The table lists 11 point defects in crystals that contain sulfur. For each, it gives the substitution energy and distance to the site's neighbours. All values were calculated with rev-vdW-DF2 in VASP 6.6.1.

| crystal | crystal structure | defect | substitution energy (eV) | mean distance to neighbours (Å) |
|---|---|---|---|---|
| Mo2Te2SeS | P3m1 | Sb-doped, cell of 24 atoms | 3.064 | 2.9331 |
| ZrSnSe2S2 | P3m1 | Sb-doped, cell of 24 atoms | 2.842 | 2.9449 |
| TiMoS4 | R3m | As-doped, cell of 24 atoms | 2.226 | 2.6320 |
| TaMoS4 | P-6m2 | Cl-doped, cell of 24 atoms | 0.647 | 2.4966 |
| Pt4Se5S3 | P3m1 | Sb-doped, cell of 36 atoms | 0.747 | 2.7314 |
| ZrHfS4 | P-3m1 | As-doped, cell of 24 atoms | 2.732 | 2.7067 |
| GeSnS4 | P-3m1 | Sb-doped, cell of 24 atoms | 1.448 | 2.8123 |
| HfSnS4 | P3m1 | In-doped, cell of 24 atoms | 4.671 | 2.6318 |
| Mo2Te3S | P3m1 | As-doped, cell of 24 atoms | 0.632 | 2.5407 |
| TiSn2S6 | P-3m1 | Zr-doped, cell of 36 atoms | −2.937 | 2.5727 |
| PtSnS4 | P3m1 | Cr-doped, cell of 24 atoms | 0.104 | 2.4083 |

A larger distance to the site's neighbours mostly goes with a higher substitution energy. The link is not strict. Not every pair fits. Sb-doped GeSnS4 has the larger distance to the site's neighbours, 2.8123 Å compared with 2.6318 Å for In-doped HfSnS4. Its substitution energy, 1.448 eV, is lower than the 4.671 eV of In-doped HfSnS4.

The top value of the distance to the site's neighbours belongs to Sb-doped ZrSnSe2S2: 2.9449 Å. The bottom value belongs to Cr-doped PtSnS4: 2.4083 Å. Consider the crystals that contain selenium. There are 3 of them. On average their distance to the site's neighbours is 2.8698 Å, against 2.6001 Å for the others. Two conventions apply. The defects are neutral. Atoms are exchanged with the pure elements.